# Crystals of four elements: Poisson's ratio and transverse speed of sound

For 15 crystals of four elements, the Poisson's ratio and transverse speed of sound were computed at the PET-MAD-S 1.6 level with UPET 0.3.1. The results are collected in the table.

| crystal | structure | Poisson's ratio | transverse speed of sound (km/s) |
|---|---|---|---|
| RbWN2F | P4/mmm | 0.20 | 3.8 |
| ZrTiSi2Ge2 | C2 | 0.22 | 3.6 |
| Mg6Te4SeS | C2/m | 0.22 | 2.8 |
| ZrHf2WC4 | C2/m | 0.23 | 3.7 |
| AlGa2As2P | I-4m2 | 0.25 | 3.1 |
| Ca3BBr3N2 | R32 | 0.25 | 2.1 |
| Ca3Ag3SbP2 | P-62m | 0.26 | 2.6 |
| LiZnPSe4 | I-4 | 0.27 | 2.0 |
| Nb2W2CN | P4mm | 0.28 | 3.3 |
| AlGaAsN | Pc | 0.28 | 3.2 |
| In4BiSbP2 | Pm | 0.30 | 2.0 |
| MgZn4SeS4 | R3m | 0.31 | 2.7 |
| Ba2SrPt3Sb3 | R32 | 0.35 | 1.6 |
| Ta2NbRu4W | P4mm | 0.40 | 1.8 |
| TiAlCuW | F-43m | 0.40 | 1.9 |

The Poisson's ratio is mostly lower where the transverse speed of sound is higher. Against this trend, the Poisson's ratio of Nb2W2CN (0.28) is higher than that of Ca3BBr3N2 (0.25), even though the transverse speed of sound of Nb2W2CN (3.3 km/s) is higher than that of Ca3BBr3N2 (2.1 km/s). MgZn4SeS4 and LiZnPSe4 also depart from the tendency. Although a higher transverse speed of sound is found for MgZn4SeS4 (2.7 km/s against 2.0 km/s), its Poisson's ratio is higher, with 0.31 against 0.27 for LiZnPSe4.